### Computed mean nearest-neighbour distance and density for a set of crystals that contain oxygen

For each of 14 crystals that contain oxygen, the table gives the mean nearest-neighbour distance and density as calculated with rVV10+U in the unnamed code.

```
crystal	mean nearest-neighbour distance (Å)	density (g/cm³)
YScAl2O6 (I-42m)	1.958	4.7
YTiAl2O6 (I-42m)	1.958	4.8
KLaTi2O6 (Amm2)	2.124	5.0
KLaZr2O6 (Amm2)	2.214	5.2
BaSrZrTiO6 (Pmmm)	2.189	5.5
SnO (Pmn2_1)	2.167	5.7
BaSrZrSnO6 (Pmmm)	2.256	6.0
KLaSn2O6 (P4/mmm)	2.215	6.1
BaSrZrHfO6 (Pmmm)	2.269	6.6
BaSrZrPbO6 (Pmmm)	2.281	6.7
ZrTiPb2O6 (Pmm2)	2.066	7.6
Hf3TiO8 (I-42m)	1.997	8.7
ZrHf3O8 (I-42m)	2.082	9.0
Hf3SnO8 (I-42m)	2.056	9.3
```

The mean nearest-neighbour distance does not follow the density in any consistent way here. Crystals that contain hafnium (4 in the table) average 8.4 g/cm³ in density, against 5.7 g/cm³ for the others. The density ranges from 4.7 g/cm³ for YScAl2O6 to 9.3 g/cm³ for Hf3SnO8.

These results do not establish that every crystal listed can be made. Some of the crystals exist only on paper.